# Table of outward shift of the neighbours and defect formation energy: point defects in crystals that contain oxygen

I computed the outward shift of the neighbours and defect formation energy for 9 point defects in crystals that contain oxygen with PBEsol, using the unnamed code, and collect the results in the following table.

```
crystal    crystal structure                                                     defect  mean outward shift of neighbours (Å)  defect formation energy (eV)
Ag2GeO3                 Pmmn                 O vacancy (next to 1 Ge), cell of 23 atoms                                -0.261                          1.52
VClO                       –                         V vacancy, sheet, cell of 23 atoms                                 0.169                          1.66
CeSO                    P3m1                  O vacancy (site 2 of 3), cell of 35 atoms                                 0.176                          4.77
Na2MoO4               spinel                                O vacancy, cell of 27 atoms                                 0.346                          5.16
Zr2HfTiO8               C222  O vacancy (next to 1 Hf, 1 Ti and 1 Zr), cell of 35 atoms                                 0.028                          6.03
ZrHf3O8                 Pmm2                  O vacancy (site 1 of 6), cell of 23 atoms                                -0.077                          6.11
LaScO3                  Pnma                               Sc vacancy, cell of 39 atoms                                 0.111                         13.66
SrTiO3                I4/mcm                               Ti vacancy, cell of 39 atoms                                 0.092                         15.27
LuAsO4              I4_1/amd                               Lu vacancy, cell of 47 atoms                                 0.104                         15.98
```

Sorting the crystals by outward shift of the neighbours does not bring their defect formation energy into any recognisable order. The defect formation energy is highest for the Lu vacancy in LuAsO4, with 15.98 eV, and lowest for the O vacancy in Ag2GeO3, with 1.52 eV.